## Calculated formation energy and band gap of crystals of space group I4_1/amd that contain phosphorus

The table lists 6 crystals of space group I4_1/amd that contain phosphorus with their formation energy and band gap, calculated with PBEsol in GPAW 26.7.0. Values of mean atomic mass follow directly from the chemical formula.

| crystal | formation energy (eV/atom) | band gap (eV) | mean atomic mass (u) |
|---|---|---|---|
| Sn2P | -0.01 | 0.0 | 89.5 |
| P2Se | 0.17 | 0.0 | 47.0 |
| LuPO4 | -3.03 | 6.0 | 45.0 |
| InPO4 | -2.01 | 3.1 | 35.0 |
| YPO4 | -3.10 | 6.0 | 30.6 |
| ScPO4 | -2.96 | 4.7 | 23.3 |

Crystals with a larger band gap mostly have a lower formation energy.